**Computed maximum zone-centre phonon frequency without LO shift and Debye temperature of crystals that contain aluminium**

Below you will find maximum zone-centre phonon frequency without LO shift and Debye temperature of 14 crystals that contain aluminium. The numbers come from PET-OMAD-S calculations run in UPET 0.3.1.

<table>
<tr><th>crystal</th><th>structure</th><th>max. phonon at Γ, no LO shift (cm⁻¹)</th><th>elastic Debye temperature (K)</th></tr>
<tr><td>AlGaB2N4</td><td>R3m</td><td>1150.7</td><td>910.49</td></tr>
<tr><td>ScAlGaN3</td><td>I4mm</td><td>702.2</td><td>823.94</td></tr>
<tr><td>YScAl2N4</td><td>P2/m</td><td>678.0</td><td>743.77</td></tr>
<tr><td>NbAlC2</td><td>P-6m2</td><td>578.2</td><td>637.19</td></tr>
<tr><td>Al3P2N</td><td>Cmc2_1</td><td>624.6</td><td>585.20</td></tr>
<tr><td>YSc3Al2N6</td><td>Cm</td><td>706.5</td><td>553.31</td></tr>
<tr><td>HfAlC2</td><td>P4/mmm</td><td>687.4</td><td>532.05</td></tr>
<tr><td>LuMgAlC2</td><td>P-4m2</td><td>643.3</td><td>526.72</td></tr>
<tr><td>Nb4AlRuC2</td><td>P-3m1</td><td>664.1</td><td>479.02</td></tr>
<tr><td>Li2AlRh</td><td>F-43m</td><td>442.1</td><td>410.51</td></tr>
<tr><td>GaAl3As4</td><td>P-43m</td><td>361.8</td><td>349.96</td></tr>
<tr><td>Al2InAs3</td><td>P3m1</td><td>357.3</td><td>300.05</td></tr>
<tr><td>Al5InSb5As</td><td>Cm</td><td>337.8</td><td>261.93</td></tr>
<tr><td>NaMg2AlTe4</td><td>I-42m</td><td>306.7</td><td>161.42</td></tr>
</table>

The highest Debye temperature in the table belongs to AlGaB2N4, at 910.49 K, and the lowest to NaMg2AlTe4, at 161.42 K. In most cases a higher maximum zone-centre phonon frequency without LO shift goes along with a higher Debye temperature. YSc3Al2N6 and YScAl2N4 are a case where it does not hold. YSc3Al2N6 has 706.5 cm⁻¹ for maximum zone-centre phonon frequency without LO shift and YScAl2N4 has 678.0 cm⁻¹, yet the Debye temperature of YSc3Al2N6 is lower, at 553.31 K against 743.77 K. Crystals that contain nitrogen (5 of them) average 723.34 K in Debye temperature, compared with 406.54 K for the remainder.